Calculated minimum optical phonon frequencies of crystals that contain lead

The following values of minimum optical phonon frequencies for 10 crystals that contain lead are calculated, not measured. The calculations used PBE as implemented in GPAW. The mean atomic mass is not a calculated result but follows directly from the formula.

```
crystal             mean atomic mass (u)  min. optical phonon at Γ (cm⁻¹)
CdPbSeS (R3m)                     107.66                               54
BaPbSeS (R3m)                     113.89                               37
Pb3TeSeS (Imm2)                   143.37                              -66
MgPb2Se2S (P-3m1)                 104.78                               44
HgPbTeS (R3m)                     141.86                               12
Li2SnPb (P4/mmm)                   84.95                               19
CdPbS2 (P3m1)                      95.93                               23
LaPb3 (Cu3Au type)                190.13                               55
Cd2PbSe3 (P-3m1)                  111.49                               24
Pb2SbBr (P3m1)                    154.02                               41
```

Within this set, the mean atomic mass and the minimum optical phonon frequency vary largely independently of each other.

Imaginary frequencies are listed here as negative numbers, and any such entry means that this form of the structure is not stable. These calculations say nothing about whether every crystal listed can be made, and some of them exist only on paper.